Distance to the site's neighbours, change in volume per atom and substitution energy calculated for point defects in crystals that contain titanium

The table gives the distance to the site's neighbours, change in volume per atom and substitution energy calculated for 13 point defects in crystals that contain titanium. The calculations were performed with UPET 0.3.1 at the PET-OMat-S level.

```
crystal      crystal structure                      defect  mean distance to neighbours (Å)  change in volume (%)  substitution energy (eV)
Zr3TiN4                   R-3m  Hf-doped, cell of 32 atoms                            2.240                 -0.22                    -0.080
TiNb3Al2C2                P3m1   N-doped, cell of 32 atoms                            2.151                 -0.52                    -1.460
La2TiBiO6                   R3  Zr-doped, cell of 40 atoms                            2.044                  0.94                    -0.955
ZrTiH2                    Pmmm  Hf-doped, cell of 32 atoms                            1.996                  1.25                    -0.078
Hf2TiCN2                  P3m1   B-doped, cell of 24 atoms                            2.247                  0.94                     0.836
Ti3NbSi2Ge2                 Pm  Ga-doped, cell of 32 atoms                            2.857                  0.29                     0.237
TiCoMo                    Ima2  Ni-doped, cell of 24 atoms                            2.526                  0.11                     0.006
Ti3Cu               Cu3Au type   V-doped, cell of 32 atoms                            2.771                 -0.59                     0.165
TiOs                 CsCl type  Pt-doped, cell of 32 atoms                            2.719                  0.33                    -0.045
Ti3IrSi4                    Pm  Ge-doped, cell of 32 atoms                            2.610                  0.59                     0.481
TiCo2Sn                Heusler  Pd-doped, cell of 32 atoms                            2.702                  1.34                     0.093
Ba2TiRuO6               P4/mmm  Cs-doped, cell of 30 atoms                            2.928                  1.33                     4.145
LaTiNO2             I2_12_12_1   Y-doped, cell of 30 atoms                            2.359                 -0.56                     0.202
```

On the whole, crystals with a higher substitution energy are found to have a larger distance to the site's neighbours. Contrary to this tendency, B-doped Hf2TiCN2 has a higher substitution energy than Pt-doped TiOs (0.836 eV against -0.045 eV), while its distance to the site's neighbours is smaller (2.247 Å against 2.719 Å). The defects are considered in the neutral state, with energies given for exchange of atoms with the pure elements.